Calculated outward shift of the neighbours and gap between filled and empty levels for point defects in crystals that contain tellurium

Below are 9 point defects in crystals that contain tellurium with their outward shift of the neighbours and gap between filled and empty levels. All values were calculated in GPAW at the PBE level.

<table>
<tr><th>crystal</th><th>crystal structure</th><th>defect</th><th>mean outward shift of neighbours (Å)</th><th>gap between filled and empty levels (eV)</th></tr>
<tr><td>Rb2TeCl6</td><td>Fm-3m</td><td>Te vacancy, cell of 35 atoms</td><td>0.41</td><td>0.182</td></tr>
<tr><td>NaTeH6O6F</td><td>R3</td><td>H vacancy (site 1 of 2), cell of 29 atoms</td><td>0.18</td><td>0.800</td></tr>
<tr><td>Zn3HgTe4</td><td>P3m1</td><td>Hg-on-Zn antisite (site 1 of 3), cell of 32 atoms</td><td>0.14</td><td>0.289</td></tr>
<tr><td>Pt2TeSe3</td><td>–</td><td>Te-on-Se antisite (site 1 of 3), sheet, cell of 24 atoms</td><td>−0.02</td><td>0.389</td></tr>
<tr><td>Ga2TeSe</td><td>–</td><td>Se-on-Te antisite, sheet, cell of 36 atoms</td><td>−0.05</td><td>1.338</td></tr>
<tr><td>GeSb2Te4</td><td>–</td><td>Sb-on-Te antisite (next to 3 Ge and 3 Sb), sheet, cell of 28 atoms</td><td>−0.06</td><td>0.000</td></tr>
<tr><td>Y2Te2S</td><td>–</td><td>Y vacancy, sheet, cell of 34 atoms</td><td>−0.09</td><td>0.000</td></tr>
<tr><td>GeBi2Te4</td><td>–</td><td>Ge-on-Te antisite (next to 6 Bi), sheet, cell of 28 atoms</td><td>−0.19</td><td>0.000</td></tr>
<tr><td>Zn5HgTeS5</td><td>P3m1</td><td>S vacancy (site 5 of 5), cell of 35 atoms</td><td>−0.32</td><td>0.000</td></tr>
</table>

In crystals whose gap between filled and empty levels is larger, the outward shift of the neighbours is mostly larger. Against the trend, the Se-on-Te antisite in Ga2TeSe has an outward shift of the neighbours of −0.05 Å, smaller than the 0.41 Å of the Te vacancy in Rb2TeCl6, even though its gap between filled and empty levels of 1.338 eV is larger than the 0.182 eV of the Te vacancy in Rb2TeCl6. Range of outward shift of the neighbours: from −0.32 Å for the S vacancy in Zn5HgTeS5 up to 0.41 Å for the Te vacancy in Rb2TeCl6.